Calculations with PET-OMat-S in UPET 0.3.1 supplied the transverse speed of sound and shear modulus of the 11 crystals of two elements shown in the table.

| crystal | structure | transverse speed of sound (km/s) | shear modulus (GPa) |
|---|---|---|---|
| FeN | I4/mmm | 4.07 | 116.89 |
| OsP2 | Pnnm | 3.71 | 128.26 |
| CoRh | P3m1 | 3.23 | 110.65 |
| ZrB | rock salt | 3.08 | 54.50 |
| Co7Ir | P-6m2 | 3.05 | 101.65 |
| Ga2S3 | R-3c | 2.34 | 22.80 |
| CaPd2 | cubic Laves | 2.22 | 35.73 |
| NiGe | NiAs type | 1.92 | 28.36 |
| Li2Pt | P6/mmm | 1.89 | 30.71 |
| MoPb2 | P6_222 | 1.64 | 33.82 |
| PtSb | NiAs type | 1.39 | 23.76 |

- Crystals with a higher shear modulus generally have a higher transverse speed of sound as well.
- Take MoPb2 and Ga2S3. The shear modulus of MoPb2 is higher, 33.82 GPa against 22.80 GPa, but its transverse speed of sound, 1.64 km/s, is lower than that of Ga2S3, 2.34 km/s.
- Of all entries, the highest transverse speed of sound belongs to FeN (4.07 km/s) and the lowest transverse speed of sound to PtSb (1.39 km/s).